## Young's modulus and elastic constant C13 across crystals of four elements

This memo reports Young's modulus and elastic constant C13 for 21 crystals of four elements. All values come from PET-MAD-S 1.6 calculations in UPET.

<table>
<tr><th>crystal</th><th>structure</th><th>Young's modulus (GPa)</th><th>C13 (GPa)</th></tr>
<tr><td>AlGaBN3</td><td>P3m1</td><td>265.4</td><td>108.6</td></tr>
<tr><td>Y2ScInN4</td><td>R3m</td><td>257.9</td><td>80.9</td></tr>
<tr><td>AgPdSnSb</td><td>P3m1</td><td>36.2</td><td>52.9</td></tr>
<tr><td>Sn2Pb3SeS4</td><td>R3m</td><td>67.5</td><td>42.8</td></tr>
<tr><td>Si5Ge2SnC4</td><td>P3m1</td><td>197.6</td><td>84.8</td></tr>
<tr><td>TiTaNbC3</td><td>P3m1</td><td>394.0</td><td>156.0</td></tr>
<tr><td>NbW2CN2</td><td>P-6m2</td><td>421.9</td><td>164.5</td></tr>
<tr><td>BaSrHgAs2</td><td>P3m1</td><td>48.3</td><td>27.1</td></tr>
<tr><td>HfTiPC</td><td>P3m1</td><td>220.3</td><td>124.9</td></tr>
<tr><td>Ca3BBr3N2</td><td>R32</td><td>31.3</td><td>11.5</td></tr>
<tr><td>CsTi2PC</td><td>P4mm</td><td>27.9</td><td>13.4</td></tr>
<tr><td>TaW3CN3</td><td>P3m1</td><td>371.2</td><td>195.8</td></tr>
<tr><td>InBSbN</td><td>R3m</td><td>93.6</td><td>35.4</td></tr>
<tr><td>ZnCdSn2As4</td><td>I-4</td><td>69.7</td><td>44.7</td></tr>
<tr><td>Hf2TaSi3C6</td><td>P3m1</td><td>229.3</td><td>91.1</td></tr>
<tr><td>AlGa2In2As5</td><td>R3m</td><td>83.7</td><td>31.3</td></tr>
<tr><td>Mg2Zn2HgSe5</td><td>I-4m2</td><td>54.5</td><td>44.0</td></tr>
<tr><td>Al2InAs2P</td><td>I-4m2</td><td>94.2</td><td>50.0</td></tr>
<tr><td>Al3Ga4InSb8</td><td>R3m</td><td>66.2</td><td>25.1</td></tr>
<tr><td>V2SiAs2S2</td><td>P-6m2</td><td>101.3</td><td>48.6</td></tr>
<tr><td>Cs2GeSnCl6</td><td>P4/mmm</td><td>32.8</td><td>11.7</td></tr>
</table>

In general, where the elastic constant C13 is higher, the Young's modulus is higher too. AgPdSnSb and InBSbN go the other way. AgPdSnSb has the higher elastic constant C13, 52.9 GPa against 35.4 GPa, and still its Young's modulus is lower, 36.2 GPa against 93.6 GPa. The Young's modulus ranges from 27.9 GPa for CsTi2PC up to 421.9 GPa for NbW2CN2. Crystals that contain tantalum, 3 in all, average 331.5 GPa in Young's modulus, against 120.6 GPa for the remainder.